This entry records the density, formation energy and mean nearest-neighbour distance of 13 crystals of space group P6/mmm. The values came from PBEsol calculations run in VASP 6.6.1. Mean atomic mass was not a result of the runs. It was worked out from each formula.

```
crystal   density (g/cm³)  mean atomic mass (u)  formation energy (eV/atom)  mean nearest-neighbour distance (Å)
CuSn                8.059                    91                        0.03                                2.698
LaIr3Ge2           13.662                   143                       -0.67                                2.628
GdRh5              11.318                   112                       -0.26                                2.656
Fe3Ge2Pb            9.608                    87                       -0.01                                2.467
ZrCo6Ge6            8.815                    68                       -0.42                                2.427
GaNi2               8.966                    62                       -0.16                                2.373
SrGa2Pt3           12.443                   135                       -0.87                                2.676
NaLaCu10            7.554                    66                       -0.01                                2.536
ScPt5              16.389                   170                       -0.47                                2.689
ScC2                4.651                    23                        0.29                                1.880
Ga2AuBi3           10.750                   161                        0.07                                2.907
LiCdC12             2.584                    19                        0.03                                1.659
CaAu5              14.129                   171                       -0.40                                2.834
```

In most cases, a crystal with a higher density also showed a higher mean atomic mass. One case ran the other way: GaNi2, with the higher density (8.966 g/cm³ against 8.059 g/cm³ for CuSn), had a mean atomic mass of 62 u, lower than the 91 u of CuSn. Density is mean atomic mass divided by volume per atom. The atoms of CuSn were heavier than those of GaNi2, but they also occupied more space, 18.8 Å³ against 11.6 Å³. The larger volume made CuSn the less dense crystal. The highest density in the table was found for ScPt5, at 16.389 g/cm³. The lowest density was that of LiCdC12, at 2.584 g/cm³.